Values of density and mean nearest-neighbour distance are given for 19 crystals that contain mercury. All were obtained from PBE+D3(BJ) calculations performed with VASP.

```
crystal     structure  density (g/cm³)  mean nearest-neighbour distance (Å)
MgHgSe10         C2/m              5.7                                 2.46
Na2HgO2        I4/mmm              6.0                                 2.13
Cd2HgTeS2        P3m1              6.0                                 2.59
Cd4Hg2Se5S       P3m1              6.2                                 2.63
Sc2HgTe2O2        R3m              6.3                                 2.37
CuHgS2          P-6m2              6.4                                 2.33
LiHgB2C2        P-3m1              6.8                                 1.91
Zn2HgAsP         P4mm              6.9                                 2.52
Hg3B2O6          R-3c              7.7                                 1.57
HgGeN2          P-6m2              7.7                                 2.03
CdHgBiF         P-6m2              7.7                                 2.78
Hg2BiBr           R3m              7.7                                 2.89
Hg5Te3Se2         R3m              7.8                                 2.75
ZnHg2Te3           C2              8.2                                 2.70
VGaHg4O8         F222              8.2                                 1.89
BaHg2SnO5        P3m1              9.1                                 2.34
HgO              Pnma             10.6                                 2.07
HgO            P3_121             10.6                                 2.07
AuHg3        P6_3/mmc             15.4                                 2.94
```

AuHg3 has the highest density in the table, 15.4 g/cm³. The lowest value, 5.7 g/cm³, belongs to MgHgSe10. The density does not vary in any consistent way with the mean nearest-neighbour distance among these crystals. Hg2BiBr and AuHg3 have nearly the same mean nearest-neighbour distance (2.89 Å and 2.94 Å) but clearly different values of density (7.7 g/cm³ and 15.4 g/cm³).